For 13 crystals of space group F-43m, we compute the shear modulus, Debye temperature and volume per atom with PBEsol, using VASP 6.6.1, and collect the results in the table below.

```
crystal     shear modulus (GPa)  elastic Debye temperature (K)  volume per atom (Å³)
InCu4Au                   42.21                         269.65                13.830
Ni4SiGeO8                 82.26                         594.52                 9.528
PtTeS                     22.22                         190.66                24.640
Cd4SiSnO8                 38.97                         346.41                12.853
Li2GaIr                   43.91                         316.39                12.948
BaSrTiSnO6               101.55                         566.36                13.003
SrTiGaIr                  14.37                         161.29                17.586
BaSrZnTeO6                66.59                         450.05                13.043
Mg4SiPbO8                 67.67                         550.15                10.762
LaScAl4                   44.12                         403.11                20.004
CaLaTiAlO6               119.51                         706.65                10.980
ZrSiO4                    20.33                         361.30                23.411
LuYMgAl                   37.92                         300.48                23.345
```

Crystals with a higher shear modulus tend to have a smaller volume per atom. The trend breaks for BaSrZnTeO6 and Cd4SiSnO8. Although the shear modulus of BaSrZnTeO6 is higher (66.59 GPa, compared with 38.97 GPa for Cd4SiSnO8), the volume per atom of BaSrZnTeO6 is larger (13.043 Å³, compared with 12.853 Å³).

PtTeS and SrTiGaIr also break the trend. The shear modulus of PtTeS is higher (22.22 GPa versus 14.37 GPa), yet PtTeS has a larger volume per atom, 24.640 Å³ against 17.586 Å³. The mean volume per atom is 13.369 Å³ for the 7 crystals that contain oxygen, compared with 18.726 Å³ for the rest of the table. Li2GaIr and LaScAl4 have nearly the same shear modulus (43.91 GPa and 44.12 GPa), but their volumes per atom differ clearly (12.948 Å³ and 20.004 Å³). At 24.640 Å³, the volume per atom of PtTeS is the largest volume per atom in the table. The smallest volume per atom belongs to Ni4SiGeO8, with 9.528 Å³.